Crystals of space group P-4m2: band gaps

Calculations with VASP 6.6.1 at the HSE06 level furnish the band gaps of the 12 crystals of space group P-4m2 collected in the following table. Structural relaxation had been carried out in advance with PBE. The mean atomic mass depends only on the formula and is therefore not a calculated quantity.

| crystal | band gap (eV) | mean atomic mass (u) |
|---|---|---|
| GeSiC2 | 2.4 | 31.2 |
| AlGaInSb3 | 0.7 | 96.1 |
| Be2SeS | 3.4 | 32.3 |
| Be2TeS | 2.4 | 44.4 |
| NaLi2AgSe2 | 2.2 | 50.4 |
| AlInP2 | 2.3 | 50.9 |
| Al2SbAs | 1.4 | 62.7 |
| Al4Sb3As | 1.6 | 68.5 |
| B2PN | 1.4 | 16.7 |
| Mn3SnN | 0.0 | 59.5 |
| Hf3TiS8 | 1.2 | 70.0 |
| SiSn3 | 0.0 | 96.1 |

On the whole, crystals with a larger band gap have a lower mean atomic mass, though the tendency is not without exceptions. Compare AlInP2 with B2PN: the band gap is larger for AlInP2 (2.3 eV, against 1.4 eV), whereas the mean atomic mass is higher (50.9 u, against 16.7 u).